# Calculated surface energy and mean nearest-neighbour distance of films that contain gold

Here are 10 films that contain gold, each with its surface energy and mean nearest-neighbour distance as calculated with EAM in LAMMPS.

| crystal | crystal structure | film | surface energy (J/m²) | mean nearest-neighbour distance (Å) |
|---|---|---|---|---|
| NiAu(001) | C2/m | 17.1 Å | 1.33 | 2.585 |
| Cu3Au(111) | Cu3Au type | 11.0 Å | 1.32 | 2.588 |
| CuAu2Pt3(100) | C2/m | 12.9 Å | 1.88 | 2.655 |
| AgAu5(110) | C2/m | 5.4 Å | 1.16 | 2.688 |
| AgAu3(010) | C2/m | 5.7 Å | 1.12 | 2.718 |
| Au3Pd(100) | C2/m | 4.7 Å | 1.03 | 2.721 |
| AgAu4(10-11) | R-3m | 7.4 Å | 1.09 | 2.746 |
| AgAu(11-20) | WC type | 8.7 Å | 1.12 | 2.747 |
| AgAu6(001) | C2/m | 19.1 Å | 1.29 | 2.804 |
| Ag8Au(110) | I4/mmm | 6.1 Å | 0.91 | 2.831 |

Where the surface energy is higher, the mean nearest-neighbour distance is usually smaller. AgAu6(001) and Au3Pd(100) are an exception. AgAu6(001) has a higher surface energy than Au3Pd(100) (1.29 J/m² and 1.03 J/m²), but a larger mean nearest-neighbour distance (2.804 Å and 2.721 Å). The range of surface energy runs from 0.91 J/m² for Ag8Au(110) up to 1.88 J/m² for CuAu2Pt3(100).